## Computed change in volume per atom and distance to the site's neighbours for lead-doped crystals

The table lists the change in volume per atom and distance to the site's neighbours of 6 lead-doped crystals, calculated with N12 in VASP.

```
crystal,crystal structure,defect,change in volume (%),mean distance to neighbours (Å)
AlAgO2,P6_3/mmc,"Pb-doped, cell of 32 atoms",6.91,2.1452
Mg2C,antifluorite,"Pb-doped, cell of 48 atoms",2.94,2.5586
Ti2AlN,P6_3/mmc,"Pb-doped, cell of 32 atoms",3.44,2.6846
Al5InSb3As3,P3m1,"Pb-doped, cell of 48 atoms",1.07,2.7518
CdS,zinc blende,"Pb-doped, cell of 32 atoms",2.19,2.7821
Ta2GaC,P6_3/mmc,"Pb-doped, cell of 32 atoms",1.76,2.9940
```

Crystals with a larger distance to the site's neighbours tend to have a smaller change in volume per atom. The tendency does not hold for Pb-doped Ti2AlN and Pb-doped Mg2C. Although Pb-doped Ti2AlN has a larger distance to the site's neighbours (2.6846 Å, against 2.5586 Å for Pb-doped Mg2C), its change in volume per atom of 3.44 % is larger than the 2.94 % of Pb-doped Mg2C. The largest change in volume per atom in the table belongs to Pb-doped AlAgO2 (6.91 %). The smallest belongs to Pb-doped Al5InSb3As3 (1.07 %).